## Values of ionisation energy and mean nearest-neighbour distance in films that contain barium

The following table gives calculated ionisation energy and mean nearest-neighbour distance for 7 films that contain barium. The calculations used PBEsol as implemented in SIESTA.

```
crystal        crystal structure    film  ionisation energy (eV)  mean nearest-neighbour distance (Å)
BaZn2As2(101)             I4/mmm  11.7 Å                    4.33                               2.6734
BaTe(110)              rock salt   4.9 Å                    4.17                               3.2825
Ba2ZrS4(100)              I4/mmm   7.4 Å                    4.11                               2.6577
BaSe(001)              rock salt   9.8 Å                    3.90                               3.2348
Ba2TiO4(001)              I4/mmm   6.7 Å                    2.87                               2.1957
Ba2CuO3(010)                Immm   8.2 Å                    2.79                               2.1439
Ba2Si(111)          antifluorite   9.3 Å                    1.01                               3.4005
```

BaZn2As2(101) shows the highest ionisation energy in the table (4.33 eV), while Ba2Si(111) shows the lowest ionisation energy (1.01 eV). In these crystals, the ionisation energy and the mean nearest-neighbour distance do not appear to be related in any clear way.